# Results for crystals of space group P6/mmm: Fermi velocity and density of states near the Fermi level

For 10 crystals of space group P6/mmm, the Fermi velocity and density of states near the Fermi level were calculated with r2SCAN using VASP and are given below. Before the calculations, each crystal structure was relaxed with PBEsol.

\begin{tabular}{lrr}
\hline
crystal & mean Fermi velocity (×10⁵ m/s) & DOS within 0.2 eV of the Fermi level (states/eV per atom) \\
\hline
CoSi2 & 3.125 & 0.981 \\
FeB2 & 3.370 & 0.628 \\
TaAl2 & 4.075 & 0.637 \\
NbAl2 & 4.379 & 0.585 \\
MnB2 & 4.649 & 0.339 \\
LaHg2 & 5.775 & 0.655 \\
BaSi2 & 5.848 & 0.568 \\
YB2 & 6.633 & 0.277 \\
SrAl2 & 6.854 & 0.470 \\
Si2Sn & 11.697 & 0.511 \\
\hline
\end{tabular}

CoSi2 has the highest density of states near the Fermi level in the table at 0.981 states/eV per atom, while YB2 has the lowest at 0.277 states/eV per atom. Crystals with a higher Fermi velocity tend to have a lower density of states near the Fermi level.

LaHg2 departs from this trend: its Fermi velocity of 5.775 ×10⁵ m/s exceeds the 3.370 ×10⁵ m/s of FeB2, yet its density of states near the Fermi level of 0.655 states/eV per atom is higher than the 0.628 states/eV per atom of FeB2. BaSi2 and MnB2 break the trend as well: the Fermi velocity of BaSi2 is higher (5.848 ×10⁵ m/s against 4.649 ×10⁵ m/s), while its density of states near the Fermi level is higher (0.568 states/eV per atom against 0.339 states/eV per atom). Averaged over the 3 crystals that contain boron, the density of states near the Fermi level is 0.415 states/eV per atom. The remaining crystals average 0.630 states/eV per atom.